### Band gap, density and refractive index at 193 nm of crystals that contain nitrogen

Collected here are 10 crystals that contain nitrogen together with their band gap, density and refractive index at 193 nm, as calculated in VASP 6.6.1 with HSE06.

```
crystal        structure  band gap (eV)  density (g/cm³)  refractive index at 193 nm
Mg3BN3            P4/mmm           1.32              2.8                       2.271
Mg2PN3            Cmc2_1           5.13              3.1                       2.507
Al3B3SbP2N3         P31m           1.33              3.8                       2.506
Si5SnN8               Pm           4.65              3.9                       2.426
Sc3GaN4            P-43m           3.29              3.9                       2.490
SiN2                Pa-3           6.89              4.3                       2.480
ZnSiN2            Pna2_1           4.84              4.9                       2.703
Sc3Ga5N8           I-4m2           3.38              4.9                       2.985
ScGa3N4            P-43m           3.69              5.3                       3.281
GaN          zinc blende           3.06              6.1                       2.642
```

The refractive index at 193 nm and the density largely go together: a higher refractive index at 193 nm usually comes with a higher density. One exception is Mg2PN3, which has a higher refractive index at 193 nm than SiN2 (2.507 against 2.480) but a lower density (3.1 g/cm³ against 4.3 g/cm³). Averaged over the 3 crystals that contain scandium, the refractive index at 193 nm comes to 2.919. For the remaining crystals the mean is 2.505.